## Results for crystals that contain cobalt: net spin moments per atom

The values in the table come from PBE calculations in VASP and give the net spin moments per atom of 10 crystals that contain cobalt. We take the mean atomic mass directly from the formula rather than from the calculations.

<table>
<tr><th>crystal</th><th>structure</th><th>mean atomic mass (u)</th><th>net moment per atom (μB)</th></tr>
<tr><td>ZnCoPdPt</td><td>Pmm2</td><td>106.45</td><td>0.58</td></tr>
<tr><td>Y11In9Co4</td><td>Cmmm</td><td>93.63</td><td>0.00</td></tr>
<tr><td>La2CoNiSe6</td><td>R-3</td><td>86.93</td><td>0.09</td></tr>
<tr><td>Fe7Co5Pt2</td><td>Cmmm</td><td>76.84</td><td>2.08</td></tr>
<tr><td>IrCo3C</td><td>Pm-3m</td><td>76.21</td><td>0.92</td></tr>
<tr><td>FeCoNiPd</td><td>P4mm</td><td>69.97</td><td>1.38</td></tr>
<tr><td>Mn2Co5RhB2</td><td>P4/mbm</td><td>52.91</td><td>1.24</td></tr>
<tr><td>CoRuSi3</td><td>P-4c2</td><td>48.85</td><td>0.00</td></tr>
<tr><td>Al5Co3Ni2</td><td>P-6m2</td><td>42.91</td><td>0.55</td></tr>
<tr><td>Sr2MnCoO6</td><td>P4/mmm</td><td>38.51</td><td>0.54</td></tr>
</table>

In this table, the mean atomic mass does not follow the net spin moment per atom in any clear way.